**Table of mean nearest-neighbour distance, density, Young's modulus and elastic constant C44 for crystals of space group R3m**

For 9 crystals of space group R3m we computed the mean nearest-neighbour distance, density, Young's modulus and elastic constant C44 with LDA in CP2K, and the results are collected in the table.

```json
[
  {"crystal": "Sb2Te2S", "mean nearest-neighbour distance (Å)": 2.895, "density (g/cm³)": 6.3, "Young's modulus (GPa)": 73, "C44 (GPa)": 43.13},
  {"crystal": "BiSb3S6", "mean nearest-neighbour distance (Å)": 2.714, "density (g/cm³)": 5.5, "Young's modulus (GPa)": 78, "C44 (GPa)": 35.72},
  {"crystal": "AlIn3Sb3P", "mean nearest-neighbour distance (Å)": 2.568, "density (g/cm³)": 5.3, "Young's modulus (GPa)": 68, "C44 (GPa)": 22.43},
  {"crystal": "GeBi2Te2S2", "mean nearest-neighbour distance (Å)": 2.850, "density (g/cm³)": 7.2, "Young's modulus (GPa)": 72, "C44 (GPa)": 37.53},
  {"crystal": "Sb2Te2Se", "mean nearest-neighbour distance (Å)": 2.946, "density (g/cm³)": 6.6, "Young's modulus (GPa)": 71, "C44 (GPa)": 40.81},
  {"crystal": "Bi2Te2Se", "mean nearest-neighbour distance (Å)": 3.006, "density (g/cm³)": 8.1, "Young's modulus (GPa)": 67, "C44 (GPa)": 37.74},
  {"crystal": "GeSn2C", "mean nearest-neighbour distance (Å)": 2.283, "density (g/cm³)": 6.4, "Young's modulus (GPa)": 107, "C44 (GPa)": 41.42},
  {"crystal": "Ge5Sn2C", "mean nearest-neighbour distance (Å)": 2.311, "density (g/cm³)": 5.9, "Young's modulus (GPa)": 123, "C44 (GPa)": 45.12},
  {"crystal": "GaTlTeSe", "mean nearest-neighbour distance (Å)": 2.641, "density (g/cm³)": 6.9, "Young's modulus (GPa)": 44, "C44 (GPa)": 13.04}
]
```

The Young's modulus spans the range from 44 GPa for GaTlTeSe to 123 GPa for Ge5Sn2C. There is a tendency in the table: a higher elastic constant C44 mostly comes with a higher Young's modulus. Compare Sb2Te2Se with BiSb3S6. Although Sb2Te2Se has a higher elastic constant C44 (40.81 GPa versus 35.72 GPa), its Young's modulus is lower (71 GPa versus 78 GPa). The mean Young's modulus is 101 GPa among the 3 crystals that contain germanium and 67 GPa among the rest. For Sb2Te2Se the elastic constant C44 is 40.81 GPa, for GeSn2C it is 41.42 GPa, almost the same. Their Young's modulus, on the other hand, is 71 GPa and 107 GPa.

Measured volumes are usually slightly larger than those from LDA, and measured densities correspondingly slightly lower.